The table below lists the band gap, mean nearest-neighbour distance and ionisation energy of 9 films that contain cadmium, calculated with PBEsol in the unnamed code.

| crystal | crystal structure | film | band gap (eV) | mean nearest-neighbour distance (Å) | ionisation energy (eV) |
|---|---|---|---|---|---|
| CdPbTe2(11-20) | R-3m | 4.5 Å | 1.0 | 2.830 | 4.9 |
| Mg2ZnCd2S5(100) | Imm2 | 6.0 Å | 2.1 | 2.388 | 5.9 |
| CdSiN2(010) | Pna2_1 | 13.3 Å | 1.5 | 1.845 | 5.7 |
| CdF2(110) | fluorite | 15.2 Å | 2.8 | 2.296 | 7.4 |
| CdSe(10-10) | wurtzite | 11.2 Å | 1.1 | 2.585 | 5.7 |
| Zn4CdTe4Se(100) | Imm2 | 6.4 Å | 1.6 | 2.535 | 5.3 |
| Zn3CdO4(11-20) | P3m1 | 4.9 Å | 1.3 | 1.920 | 5.9 |
| CdHg2Se2S(100) | Cmc2_1 | 19.2 Å | 0.4 | 2.563 | 5.5 |
| CdGeAsP(11-20) | R3m | 8.1 Å | 0.2 | 2.407 | 4.9 |

The band gap was largest for CdF2(110) (2.8 eV) and smallest for CdGeAsP(11-20) (0.2 eV). A larger band gap mostly went together with a higher ionisation energy. Zn4CdTe4Se(100) and CdSe(10-10) went against this trend. Zn4CdTe4Se(100) had the larger band gap of the two (1.6 eV against 1.1 eV), yet its ionisation energy was lower: 5.3 eV against 5.7 eV.